### Computed lattice parameter a and density for crystals of space group I-42m

We calculated the lattice parameter a and density of 6 crystals of space group I-42m with PBE+D3(BJ), using GPAW 26.7.0. The results are given in the table. The column for mean atomic mass is derived from the formula alone.

```
crystal     a (Å)  mean atomic mass (u)  density (g/cm³)
Mg4TeSe2S    5.98                 51.85              3.3
Ge3SnS8      5.03                 49.42              3.6
GeSn3S8      5.22                 57.10              3.9
Li2AlGaI8    6.19                 93.82              4.6
AgIO4        5.22                 49.79              5.1
ZnCu2GeTe4   6.00                 96.94              6.0
```

Li2AlGaI8 has the largest lattice parameter a, at 6.19 Å, and Ge3SnS8 the smallest, at 5.03 Å. Crystals with a higher mean atomic mass mostly have a larger lattice parameter a as well. For GeSn3S8 and Mg4TeSe2S the order is not as expected. GeSn3S8 has a higher mean atomic mass (57.10 u against 51.85 u) and a smaller lattice parameter a (5.22 Å against 5.98 Å).